Below are 12 crystals that contain scandium with their bulk modulus, mean nearest-neighbour distance and effective electron mass. All values were calculated in VASP at the PBEsol level.

```
crystal	structure	bulk modulus (GPa)	mean nearest-neighbour distance (Å)	electron mass (mₑ)
Y2Sc2AlInN6	P2/m	189.8	2.26	0.36
ScAlGaBiO6	R3	160.7	1.98	0.71
ScAlGa2N4	P-4m2	177.3	1.95	0.29
YSc3In2N6	C2/m	190.3	2.26	0.30
Sc2CuAgS4	I-42m	72.5	2.35	1.34
Y3Sc2InN6	P2/m	181.9	2.32	0.25
Sc5GaN6	P-6m2	171.3	2.11	0.51
ScGa2InO6	P-3m1	193.4	1.98	0.30
ScAl2InN4	P3m1	164.8	1.97	0.28
Sc2SeO2	I4/mmm	105.7	2.27	3.00
LuScP2O8	I-4m2	160.0	1.66	2.89
La2LuScO6	P-6m2	143.6	2.17	1.00
```

In crystals whose effective electron mass is larger, the bulk modulus is mostly lower. Compare Y2Sc2AlInN6 with ScAl2InN4: Y2Sc2AlInN6 has the larger effective electron mass (0.36 mₑ against 0.28 mₑ) but the higher bulk modulus (189.8 GPa against 164.8 GPa). Split by whether they contain indium: 5 crystals do, with a mean bulk modulus of 184.0 GPa, and the rest average 141.6 GPa. The highest bulk modulus in the table is that of ScGa2InO6 (193.4 GPa), the lowest that of Sc2CuAgS4 (72.5 GPa). Caution: some of these crystals exist only on paper, and the calculations cannot tell which of them can be made.